**Table of maximum atomic spin moment and gap between filled and empty levels for point defects in crystals that contain antimony**

For 6 point defects in crystals that contain antimony I calculated the maximum atomic spin moment and gap between filled and empty levels with r2SCAN+rVV10, running the calculations in VASP 6.6.1. The results are in the table that follows.

```
crystal     crystal structure                      defect  max. spin moment of an atom (μB)  gap between filled and empty levels (eV)
GeSb2Te4                  R3m   W-doped, cell of 28 atoms                               1.9                                      0.17
Sb2Te3                   R-3m  Nb-doped, cell of 35 atoms                               1.4                                      0.00
GeBiSb3Se7               P3m1  Ti-doped, cell of 48 atoms                               0.9                                      0.00
CaSb2O6                 P-31m                     16.7% N                               0.6                                      1.82
Sb2S3                    Pnma  Cu-doped, cell of 40 atoms                               0.5                                      0.00
BiSb3Se6                  R3m  Si-doped, cell of 30 atoms                               0.2                                      0.15
```

Of all the crystals here, W-doped GeSb2Te4 has the largest maximum atomic spin moment (1.9 μB), while Si-doped BiSb3Se6 has the smallest (0.2 μB). In this table I see no clear relation between the maximum atomic spin moment and the gap between filled and empty levels.